Below are density, c/a ratio and width of the top valence band of 7 crystals of space group P6_3/mmc. All values were calculated with PBE+D3(BJ) in the unnamed code.

| crystal | density (g/cm³) | c/a | top valence band width (eV) |
|---|---|---|---|
| BN | 2.29 | 2.640 | 3.2 |
| GaSe | 5.03 | 4.235 | 2.2 |
| GaS | 3.92 | 4.303 | 2.0 |
| InSe | 5.45 | 4.158 | 1.7 |
| MoS2 | 5.12 | 3.839 | 1.7 |
| WSe2 | 9.54 | 3.899 | 1.5 |
| MoTe2 | 8.04 | 3.917 | 1.0 |

BN has the largest width of the top valence band in the table, 3.2 eV, and MoTe2 the smallest, 1.0 eV. Where the width of the top valence band is larger, the density is usually lower. Compare GaSe and GaS: the width of the top valence band is larger for GaSe (2.2 eV, against 2.0 eV), but the density is higher (5.03 g/cm³, against 3.92 g/cm³).